Here you will find 9 crystals that contain oxygen with their effective hole mass, minimum direct gap and mean nearest-neighbour distance, each value calculated using PBE+D3(BJ) as implemented in GPAW 26.7.0.

| crystal | structure | hole mass (mₑ) | minimum direct gap (eV) | mean nearest-neighbour distance (Å) |
|---|---|---|---|---|
| ZnO | wurtzite | 0.4 | 0.766 | 1.9848 |
| LuBiO3 | P3m1 | 0.5 | 1.990 | 2.2979 |
| LuAlO3 | P6_3/mmc | 1.2 | 3.813 | 1.9383 |
| BaZrI2O2 | P4mm | 0.7 | 1.821 | 2.6237 |
| CdH2O2 | P-3m1 | 1.2 | 2.055 | 1.2445 |
| TaMo2SbO11 | R3m | 2.5 | 2.941 | 1.8025 |
| CeTeO | half-Heusler | 1.2 | 0.754 | 2.8913 |
| PbO | P4/nmm | 2.6 | 2.209 | 2.3335 |
| AlHO2 | Pmn2_1 | 1.1 | 5.856 | 1.3632 |

Crystals with a larger minimum direct gap tend to have a smaller mean nearest-neighbour distance, though the trend has exceptions. Compare LuAlO3 with CdH2O2. The minimum direct gap is 3.813 eV for LuAlO3 and 2.055 eV for CdH2O2, so LuAlO3 has the larger minimum direct gap. Even so, its mean nearest-neighbour distance is larger: 1.9383 Å against 1.2445 Å. At 5.856 eV, AlHO2 tops the table in minimum direct gap, while CeTeO sits at the bottom with 0.754 eV. ZnO and CeTeO are almost equal in minimum direct gap, at 0.766 eV and 0.754 eV. In mean nearest-neighbour distance they are clearly apart, at 1.9848 Å and 2.8913 Å.